# Computed density and mean nearest-neighbour distance for crystals of space group C2/m that contain selenium

The following table gives the density and mean nearest-neighbour distance of 6 crystals of space group C2/m that contain selenium, as calculated with LDA in the unnamed plane-wave code. Values of the mean atomic mass were taken from the chemical formula and did not come from the calculations.

| crystal | density (g/cm³) | mean nearest-neighbour distance (Å) | mean atomic mass (u) |
|---|---|---|---|
| ZrSiGe2Se8 | 5.656 | 2.466 | 75 |
| Se | 6.133 | 2.653 | 79 |
| Pb3TeSe2 | 8.613 | 3.035 | 151 |
| GeSn3Se2S6 | 4.838 | 2.497 | 65 |
| GeSnSeS3 | 4.757 | 2.457 | 61 |
| Fe3Ni3Se8 | 7.620 | 2.330 | 70 |

The density ranged from 4.757 g/cm³ for GeSnSeS3 to 8.613 g/cm³ for Pb3TeSe2. Crystals with a higher mean atomic mass generally also had a higher density. This did not hold for ZrSiGe2Se8 and Fe3Ni3Se8. The mean atomic mass of ZrSiGe2Se8, 75 u, exceeded that of Fe3Ni3Se8, 70 u, but the density of ZrSiGe2Se8 was lower, at 5.656 g/cm³ against 7.620 g/cm³. Although its atoms were heavier, ZrSiGe2Se8 was the less dense of the two because they took up more room, with a volume per atom of 21.93 Å³ against 15.18 Å³ for Fe3Ni3Se8. For the rest of the table the mean density was 7.455 g/cm³, whereas for the 3 crystals that contain germanium it was 5.084 g/cm³.